## Calculated elastic constant C12 and volume per atom for crystals that contain oxygen

The table below lists 14 crystals that contain oxygen with their elastic constant C12 and volume per atom, all calculated with SevenNet-0 in SevenNet.

```json
[
  {"crystal": "Sr4Bi2O (I4/mmm)", "C12 (GPa)": 24.00, "volume per atom (Å³)": 32.2},
  {"crystal": "Rb2O (antifluorite)", "C12 (GPa)": -0.98, "volume per atom (Å³)": 26.9},
  {"crystal": "Eu2SeO (R-3m)", "C12 (GPa)": 63.78, "volume per atom (Å³)": 22.3},
  {"crystal": "SnPbSO2 (P4/mmm)", "C12 (GPa)": 84.86, "volume per atom (Å³)": 17.4},
  {"crystal": "Ba3Sn2O7 (I4/mmm)", "C12 (GPa)": 57.54, "volume per atom (Å³)": 16.1},
  {"crystal": "ZrHfPb2O6 (P4/mmm)", "C12 (GPa)": 137.22, "volume per atom (Å³)": 14.6},
  {"crystal": "SrHf2SnO6 (P4/mmm)", "C12 (GPa)": 96.57, "volume per atom (Å³)": 14.2},
  {"crystal": "Mg3SeO2 (P-3m1)", "C12 (GPa)": 92.66, "volume per atom (Å³)": 13.0},
  {"crystal": "ZrTi2NbO8 (I-4m2)", "C12 (GPa)": 148.42, "volume per atom (Å³)": 12.4},
  {"crystal": "CaRuO3 (cubic perovskite)", "C12 (GPa)": 148.06, "volume per atom (Å³)": 12.2},
  {"crystal": "LaTaSi2O8 (I-4m2)", "C12 (GPa)": 67.95, "volume per atom (Å³)": 12.1},
  {"crystal": "Sc2FeRuO6 (R3)", "C12 (GPa)": 130.34, "volume per atom (Å³)": 11.4},
  {"crystal": "AlInO3 (R-3)", "C12 (GPa)": 138.27, "volume per atom (Å³)": 10.9},
  {"crystal": "Zn2AlGa3O8 (R-3m)", "C12 (GPa)": 126.47, "volume per atom (Å³)": 10.5}
]
```

The volume per atom ranges from 10.5 Å³ for Zn2AlGa3O8 up to 32.2 Å³ for Sr4Bi2O. There is a general tendency for the volume per atom to be smaller in crystals whose elastic constant C12 is higher. Compare ZrHfPb2O6 with LaTaSi2O8. Although the elastic constant C12 of ZrHfPb2O6 (137.22 GPa) is higher than that of LaTaSi2O8 (67.95 GPa), the volume per atom of ZrHfPb2O6 (14.6 Å³) is larger than that of LaTaSi2O8 (12.1 Å³).